Density and formation energy of crystals that contain tin: calculated values

The table below lists the density and formation energy of 10 crystals that contain tin, as they were calculated with PBEsol in GPAW.

```
crystal       structure  density (g/cm³)  formation energy (eV/atom)
AgAu6Sn5           P3m1             12.4                      0.0347
Ge3Sn            P6_3mc              5.4                      0.0519
Si5Ge4SnC2           Pm              4.5                      0.2430
CaTi2SnO6        P4/mmm              5.0                     −2.7097
Ge2SnO6            C222              3.6                     −1.4582
Si4Ge6SnPb         Pmm2              5.1                      0.0924
GeSn2C       I2_12_12_1              6.4                      0.5412
Cs2SnPbBr6       P4/mmm              4.5                     −1.3842
Si3Ge8Sn6C3          Pm              5.4                      0.4251
Sr2TiSnO6        P4/mmm              5.8                     −2.7545
```

The density ranged from 3.6 g/cm³ for Ge2SnO6 to 12.4 g/cm³ for AgAu6Sn5. The formation energy and the density did not show any clear connection here.